Calculated densities of states near the Fermi level for crystals that contain aluminium

Here we have 11 crystals that contain aluminium, and the table gives their densities of states near the Fermi level as we calculate them with PBE in VASP 6.6.1. Before these calculations, we relax the crystal structures with a different method, PBEsol. One column is not a calculated result: the mean atomic mass, which we read off the formula.

| crystal | structure | DOS within 0.2 eV of the Fermi level (states/eV per atom) | mean atomic mass (u) |
|---|---|---|---|
| Al3Pt2 | P-3m1 | 0.17 | 94 |
| NbAl2Ru3 | P4/mmm | 0.40 | 75 |
| AlInSbP | R3m | 0.07 | 74 |
| AlGaSe3 | Imma | 0.20 | 67 |
| AlCoNi6 | P4/mmm | 1.13 | 55 |
| Al2CuRu | Cmme | 0.48 | 55 |
| AlCu | C2/m | 0.21 | 45 |
| TiNbAlC | P-3m1 | 0.30 | 45 |
| NaAlGe | P4/nmm | 0.14 | 41 |
| Al4Ni3 | C2/m | 0.50 | 41 |
| ScAl2P3 | P-6m2 | 0.19 | 32 |

In this table, density of states near the Fermi level and mean atomic mass don't track each other in any clear way. The density of states near the Fermi level runs from 0.07 states/eV per atom for AlInSbP up to 1.13 states/eV per atom for AlCoNi6.